Here we summarize r2SCAN calculations in the unnamed plane-wave code of the change in volume per atom, maximum atomic spin moment and distance to the site's neighbours for 7 point defects in crystals that contain germanium.

\begin{tabular}{lrrrrr}
\hline
crystal & crystal structure & defect & change in volume (\%) & max. spin moment of an atom (μB) & mean distance to neighbours (Å) \\
\hline
GeNi2O4 & spinel & Bi-doped, cell of 28 atoms & 6.81 & 1.7 & 2.2953 \\
Li2GeO3 & Cmc2\_1 & Cl-doped, cell of 36 atoms & 5.48 & 0.2 & 2.3148 \\
Hf3Ge3N8 & Imm2 & 12.5\% C & 2.60 & 0.4 & 2.1455 \\
Si5GeN8 & Pm & C-doped, cell of 42 atoms & 0.89 & 0.4 & 1.8127 \\
ZnAg2GeSe4 & I-4 & Cl-doped, cell of 32 atoms & 0.88 & 0.2 & 2.7054 \\
Ge2SnO6 & C2/c & Ga-doped, cell of 36 atoms & -0.86 & 0.2 & 1.9929 \\
GeTe & R3m & 6.25\% Cr & -1.83 & 4.0 & 2.9448 \\
\hline
\end{tabular}

In this table there is no clear relation between the change in volume per atom and the distance to the site's neighbours.